In the table that follows, 8 crystals of three elements are listed together with their density of states near the Fermi level, degree of spin polarisation near the Fermi level and net spin moment per atom, as calculated with revTPSS in VASP 6.6.1. Prior to these calculations, the structures had been relaxed with PBEsol. It should be borne in mind that the mean atomic mass is determined by the chemical formula alone and was not calculated.

| crystal | structure | DOS within 0.2 eV of the Fermi level (states/eV per atom) | degree of spin polarisation (%) | net moment per atom (μB) | mean atomic mass (u) |
|---|---|---|---|---|---|
| Li4ReO4 | I4/m | 0.18 | 20.1 | 0.03 | 30.9 |
| NiCu2Ag | R-3m | 0.53 | 15.9 | 0.05 | 73.4 |
| NiAgRh6 | P-6m2 | 1.46 | 37.5 | 0.50 | 98.0 |
| Li2FeO2 | P-3m1 | 0.29 | 100.0 | 0.80 | 20.3 |
| CoNiPd2 | P3m1 | 1.18 | 68.0 | 0.81 | 82.6 |
| Fe3Ni3Sn2 | P-6m2 | 0.83 | 39.4 | 0.93 | 72.6 |
| FeNiPd2 | P2/m | 0.91 | 68.2 | 1.11 | 81.8 |
| Mn5Co4Ni | P4/mmm | 0.73 | 70.0 | 2.10 | 56.9 |

The degree of spin polarisation near the Fermi level and the net spin moment per atom are broadly related in the same sense, a higher degree of spin polarisation near the Fermi level usually going with a larger net spin moment per atom. Comparison of Li2FeO2 with Fe3Ni3Sn2 shows a departure from this pattern. The degree of spin polarisation near the Fermi level of Li2FeO2 is higher (100.0 % compared with 39.4 %), whereas its net spin moment per atom is smaller (0.80 μB compared with 0.93 μB). Among the crystals listed, Mn5Co4Ni has the largest net spin moment per atom, at 2.10 μB, whereas the smallest net spin moment per atom, 0.03 μB, belongs to Li4ReO4.